For 9 crystals of space group Pmm2 that contain silicon, the formation energy and volume per atom were calculated with PBEsol using VASP. The results are given below. Unlike the other columns, the mean atomic mass follows directly from the formula.

```
crystal         formation energy (eV/atom)  volume per atom (Å³)  mean atomic mass (u)
Zr2SiGeO8                            -2.57                  10.4                  34.3
Hf3Si2GeSn2O16                       -2.61                  10.8                  48.2
Co7PdSi4                             -0.44                  10.9                  52.6
Ti2TaVSi4                            -0.46                  14.2                  55.0
ZrTi2TaSi8                           -0.61                  14.7                  49.4
ZrTi2NbSi4                           -0.56                  15.3                  49.0
Zr2TiVSi4                            -0.58                  15.9                  49.2
Zr2HfNbSi4                           -0.55                  16.9                  70.8
Si3Ge4Sn                              0.04                  22.8                  61.7
```

The largest volume per atom in the table belongs to Si3Ge4Sn, at 22.8 Å³. The smallest volume per atom belongs to Zr2SiGeO8, at 10.4 Å³. The mean atomic mass is mostly higher where the volume per atom is larger, though not in every case. The tendency does not hold for ZrTi2NbSi4 and Co7PdSi4. Although ZrTi2NbSi4 has the larger volume per atom, 15.3 Å³ compared with 10.9 Å³, its mean atomic mass of 49.0 u is lower than the 52.6 u of Co7PdSi4.